**Calculated values: minimum direct gap and volume per atom of crystals that contain fluorine**

Calculation setup: PBEsol+D3, code GPAW 26.7.0. The table gives minimum direct gap and volume per atom for 8 crystals that contain fluorine. Unlike the other columns, mean atomic mass follows from the formula and was not calculated.

```
crystal                    mean atomic mass (u)  minimum direct gap (eV)  volume per atom (Å³)
CsPbF3 (cubic perovskite)                    79                      2.4                  21.8
BaClF (P4/nmm)                               64                      5.2                  22.3
SrHF (P4/nmm)                                36                      2.7                  15.8
ZnF2 (rutile)                                34                      3.4                  11.4
KF (rock salt)                               29                      6.3                  18.3
CaHF (P4/nmm)                                20                      2.5                  12.9
MgHF (P4/nmm)                                15                      1.3                   9.4
H4NF (P6_3mc)                                 6                      6.6                   9.7
```

Knowing the mean atomic mass of a crystal here tells you little about its minimum direct gap. Minimum direct gap increases steadily down the group: MgHF 1.3 eV, CaHF 2.5 eV, SrHF 2.7 eV. The minimum direct gap of H4NF is the largest in the set (6.6 eV), and that of MgHF is the smallest (1.3 eV).